For this numerical experiment the densities of states at the Fermi level of 12 crystals that contain oxygen were calculated with PBE, using FLEUR, and the results are collected in the following table. Unlike the other columns, the mean atomic mass was not calculated but derived from the formula of each crystal.

```
crystal                    mean atomic mass (u)  DOS at the Fermi level (states/eV per atom)
VRuO4 (Cmmm)                                 36                                        0.628
ReWO6 (P4/mmm)                               58                                        0.161
MoO2 (P4_2/mnm)                              43                                        0.246
Zr3O (R-3c)                                  72                                        0.392
NbO2 (P4_2/mnm)                              42                                        0.526
YCd4PO4 (P4/mmm)                             63                                        0.019
BaRuO3 (cubic perovskite)                    57                                        0.446
TiRuPb2O6 (I4/m)                             66                                        0.261
WMoO6 (P4/mmm)                               47                                        0.049
Sr2TiRuO6 (I4/m)                             42                                        0.227
Hf3O (R-3c)                                 138                                        0.263
Ag2O (CdI2 type)                             77                                        0.692
```

Sorting the crystals by mean atomic mass does not bring their density of states at the Fermi level into any recognizable order. A close match in mean atomic mass between ReWO6 and BaRuO3, 58 u compared with 57 u, does not carry over to the density of states at the Fermi level, which is 0.161 states/eV per atom for the former and 0.446 states/eV per atom for the latter. The density of states at the Fermi level of Ag2O, 0.692 states/eV per atom, is the highest in the set, whereas that of YCd4PO4, 0.019 states/eV per atom, is the lowest.